For 13 crystals that contain cobalt I have computed the minimum direct gaps with PBEsol, using GPAW 26.7.0. The results are collected in the table below. I did not relax the structures with the method used for the properties but beforehand, with PBE. The column of mean atomic masses stands apart from the others: its values follow from the composition alone. Some of these crystals exist only on paper, and calculations of this kind cannot settle whether all of them can be made.

| crystal | structure | mean atomic mass (u) | minimum direct gap (eV) |
|---|---|---|---|
| Co3O4 | Fd-3m | 34.40 | 0.2 |
| Li2Co3SbO8 | R-3m | 31.46 | 0.7 |
| Li2VCo3O8 | R-3m | 26.40 | 0.2 |
| CoCO3 | R-3c | 23.79 | 0.3 |
| Al2CoO4 | spinel | 25.27 | 0.9 |
| AlCoO3 | R-3 | 26.78 | 1.1 |
| MgCo2O4 | spinel | 29.45 | 0.7 |
| MgCo2O4 | Pmmn | 29.45 | 0.5 |
| Ga2CoO4 | spinel | 37.48 | 0.7 |
| Li2NbCo3O8 | R-3m | 29.40 | 0.7 |
| CoAsP | P2_1 | 54.94 | 0.4 |
| Li2TaCo3O8 | R-3m | 35.69 | 0.8 |
| LiCoO2 | R-3m | 24.47 | 0.9 |

I can see no clear relation between mean atomic mass and minimum direct gap in this table.